For this table I ran VASP 6.6.1 with r2SCAN on 11 crystals that contain silicon and took their density, mean nearest-neighbour distance and minimum direct gap from the output.

```json
[
  {"crystal": "SiC7 (P3m1)", "density (g/cm³)": 3.42, "mean nearest-neighbour distance (Å)": 1.5745, "minimum direct gap (eV)": 3.713},
  {"crystal": "SiO2 (Cmcm)", "density (g/cm³)": 1.79, "mean nearest-neighbour distance (Å)": 1.6043, "minimum direct gap (eV)": 6.180},
  {"crystal": "SiC3 (R3m)", "density (g/cm³)": 3.28, "mean nearest-neighbour distance (Å)": 1.6458, "minimum direct gap (eV)": 3.541},
  {"crystal": "HfSi2N4 (P2_1/m)", "density (g/cm³)": 5.65, "mean nearest-neighbour distance (Å)": 1.7746, "minimum direct gap (eV)": 2.759},
  {"crystal": "SiGeSn2O8 (I-4)", "density (g/cm³)": 6.40, "mean nearest-neighbour distance (Å)": 1.7783, "minimum direct gap (eV)": 2.406},
  {"crystal": "Si2GeSnO8 (Immm)", "density (g/cm³)": 5.63, "mean nearest-neighbour distance (Å)": 1.8211, "minimum direct gap (eV)": 3.344},
  {"crystal": "Mg2SiGeO6 (C2/m)", "density (g/cm³)": 4.74, "mean nearest-neighbour distance (Å)": 1.8713, "minimum direct gap (eV)": 4.527},
  {"crystal": "BeSiAs2 (I-42d)", "density (g/cm³)": 4.09, "mean nearest-neighbour distance (Å)": 2.2850, "minimum direct gap (eV)": 1.343},
  {"crystal": "Si9Ge (R3m)", "density (g/cm³)": 2.66, "mean nearest-neighbour distance (Å)": 2.3575, "minimum direct gap (eV)": 1.748},
  {"crystal": "Si7Ge (Amm2)", "density (g/cm³)": 2.74, "mean nearest-neighbour distance (Å)": 2.3586, "minimum direct gap (eV)": 0.849},
  {"crystal": "SiGe (Pm)", "density (g/cm³)": 3.91, "mean nearest-neighbour distance (Å)": 2.3874, "minimum direct gap (eV)": 0.540}
]
```

The mean nearest-neighbour distance ranges from 1.5745 Å for SiC7 up to 2.3874 Å for SiGe. I see a general trend: a larger minimum direct gap usually comes with a smaller mean nearest-neighbour distance. Compare Mg2SiGeO6 with HfSi2N4. The minimum direct gap of Mg2SiGeO6 is 4.527 eV, that of HfSi2N4 2.759 eV, but the mean nearest-neighbour distance of Mg2SiGeO6, 1.8713 Å, is larger than that of HfSi2N4, 1.7746 Å.